This table holds calculated formation energy and volume per atom for 14 crystals that contain bromine. The method was PBE+D3(BJ), run in GPAW.

| crystal | formation energy (eV/atom) | volume per atom (Å³) |
|---|---|---|
| ZrHf2TiBr4N4 (Fmm2) | −1.7031 | 20.41 |
| CuBr (P6_3/mmc) | −0.2861 | 21.37 |
| W4As3Te2Br3 (Pm) | 0.0251 | 21.77 |
| CuAuBr2 (P-4m2) | −0.1092 | 23.30 |
| AlCuBr4 (Cmmm) | −0.9047 | 24.61 |
| CrBr2 (CdI2 type) | −0.8306 | 24.67 |
| Ta3Nb3Br16 (Cm) | −1.1155 | 25.18 |
| CuHgBr2 (P-4m2) | −0.0774 | 25.84 |
| Nb2Br5Cl3 (Cm) | −1.2308 | 27.00 |
| AuBr (I4_1/amd) | −0.1546 | 28.15 |
| Bi4AsTe2Se2Br (Cm) | −0.2720 | 30.37 |
| HfTiBr8 (P2) | −1.5285 | 30.75 |
| InCuI3Br (Cm) | −0.6572 | 31.66 |
| SnBiBr (P3m1) | −0.1914 | 33.25 |

Here the formation energy does not follow the volume per atom in any clear pattern. Bi4AsTe2Se2Br and HfTiBr8 have nearly the same volume per atom, 30.37 Å³ and 30.75 Å³. Their formation energy differs clearly, −0.2720 eV/atom against −1.5285 eV/atom. The formation energy is highest for W4As3Te2Br3 and lowest for ZrHf2TiBr4N4. The values are 0.0251 eV/atom and −1.7031 eV/atom.